# A look at crystals that contain yttrium through their elastic constant C13, elastic constant C11, elastic constant C33 and band gap

Here are 6 crystals that contain yttrium, each with its elastic constant C13, elastic constant C11, elastic constant C33 and band gap as calculated by PBE+D3(BJ). The calculations were run in VASP 6.6.1. As a rule, PBE+D3(BJ) underestimates band gaps compared with measurement.

```
crystal,C13 (GPa),C11 (GPa),C33 (GPa),band gap (eV)
YAlO3 (P3m1),57.77,262,73.36,2.84
Y2Se3 (R-3m),14.92,85,42.83,1.56
YTeCl (P6_3mc),22.41,64,15.79,1.40
LaYGeI2 (R3m),12.28,65,34.05,0.24
YIO (P4/nmm),13.06,132,31.61,3.41
Y2Te2S (R-3m),14.00,75,53.08,0.15
```

The band gap and the elastic constant C11 are broadly linked, in that crystals with a larger band gap mostly show a higher elastic constant C11. One exception is YTeCl. Its band gap of 1.40 eV is larger than the 0.15 eV of Y2Te2S, but its elastic constant C11, at 64 GPa, is lower than that of Y2Te2S, at 75 GPa. The band gap ranges from 0.15 eV for Y2Te2S up to 3.41 eV for YIO.